In the following table I have gathered the band gaps of 6 crystals of space group R-3 that contain oxygen, which were obtained from PBE+D3(BJ) calculations carried out in VASP 6.6.1. The geometries were not relaxed as part of these calculations, but had been relaxed beforehand with PBEsol. The column for mean atomic mass follows from the formula alone and is therefore not a calculated result. Compared with measurements, band gaps obtained with PBE+D3(BJ) are generally too small.

<table>
<tr><th>crystal</th><th>mean atomic mass (u)</th><th>band gap (eV)</th></tr>
<tr><td>SiGe3O8</td><td>31</td><td>1.66</td></tr>
<tr><td>MgSnO3</td><td>38</td><td>2.78</td></tr>
<tr><td>MgGeO3</td><td>29</td><td>3.98</td></tr>
<tr><td>La4Al3GaO12</td><td>45</td><td>4.19</td></tr>
<tr><td>La4AlGa3O12</td><td>49</td><td>4.24</td></tr>
<tr><td>La2AlGaO6</td><td>47</td><td>4.35</td></tr>
</table>

Of all the crystals in the table, La2AlGaO6 has the largest band gap at 4.35 eV, while SiGe3O8 has the smallest band gap at 1.66 eV. The mean atomic mass and the band gap appear to be linked, since a higher mean atomic mass generally comes with a larger band gap in this set. When SiGe3O8 and MgGeO3 are compared, the tendency is reversed: SiGe3O8 has the higher mean atomic mass, 31 u against 29 u, yet its band gap is smaller, 1.66 eV against 3.98 eV.